## Calculated minimum optical phonon frequency, maximum zone-centre phonon frequency without LO shift and minimum direct gap for crystals that contain oxygen

Entries: 8 crystals that contain oxygen. Columns: minimum optical phonon frequency, maximum zone-centre phonon frequency without LO shift and minimum direct gap, as calculated with LDA in VASP.

| crystal | structure | min. optical phonon at Γ (cm⁻¹) | max. phonon at Γ, no LO shift (cm⁻¹) | minimum direct gap (eV) |
|---|---|---|---|---|
| SnO2 | P4_2/nmc | -54.6 | 719.9 | 1.22 |
| Lu2AlGaO6 | C2/m | -134.5 | 791.7 | 4.01 |
| Ba2TaAlO6 | Fm-3m | 143.4 | 790.4 | 3.53 |
| CO2 | Fd-3m | -406.8 | 1405.0 | 3.95 |
| Sr3ZrTi2O9 | Cmmm | -179.0 | 850.7 | 2.45 |
| La2SO2 | P-3m1 | 109.1 | 412.6 | 3.11 |
| NaLaTi2O6 | Pmm2 | 46.7 | 800.3 | 2.10 |
| NbAlO4 | Cmmm | 58.4 | 838.5 | 1.39 |

- The minimum optical phonon frequency is highest for Ba2TaAlO6 and lowest for CO2, at 143.4 cm⁻¹ and -406.8 cm⁻¹.
- Crystals with a higher minimum optical phonon frequency mostly have a lower maximum zone-centre phonon frequency without LO shift.
- NbAlO4 and SnO2 run against this: NbAlO4 has the higher minimum optical phonon frequency (58.4 cm⁻¹ against -54.6 cm⁻¹), yet its maximum zone-centre phonon frequency without LO shift is higher, 838.5 cm⁻¹ against 719.9 cm⁻¹.

Where the table gives a negative frequency, the mode is imaginary. This form of the structure is thus not stable. Whether every crystal here can actually be made is not settled by calculations of this kind. Some are known only on paper.